Values of volume per atom and formation energy calculated for crystals of space group P4/mmm

Calculations with r2SCAN, carried out in the unnamed plane-wave code, provided the volume per atom and formation energy of the 12 crystals of space group P4/mmm given in the table. The mean atomic mass is not a calculated quantity. It follows directly from the chemical formula.

\begin{tabular}{lrrr}
\hline
crystal & volume per atom (Å³) & formation energy (eV/atom) & mean atomic mass (u) \\
\hline
K4Cd2CS2 & 26.7 & -0.1003 & 51 \\
Sn2SeS & 26.0 & -0.3982 & 87 \\
Li2MgSb & 19.5 & -0.4846 & 40 \\
La2NiSiS6 & 19.2 & -1.3170 & 56 \\
ZnCuPb2O4 & 15.8 & -0.9709 & 76 \\
Mg2TaPt3 & 15.7 & -0.8215 & 136 \\
Ta2Al5Ru & 15.5 & -0.2590 & 75 \\
TaPb2BiO6 & 15.2 & -1.6245 & 90 \\
ScRuBi2O6 & 12.7 & -1.5535 & 66 \\
NbCo2Ru & 12.7 & -0.0429 & 78 \\
AlGa4Co5 & 11.5 & -0.2514 & 60 \\
ZrNbV2N4 & 10.5 & -1.3507 & 43 \\
\hline
\end{tabular}

The volume per atom is largest for K4Cd2CS2 (26.7 Å³) and smallest for ZrNbV2N4 (10.5 Å³). Within this set, the formation energies and volumes per atom show no evident correlation. A mean volume per atom of 24.0 Å³ is obtained for the 3 crystals that contain sulfur, compared with 14.3 Å³ for the rest.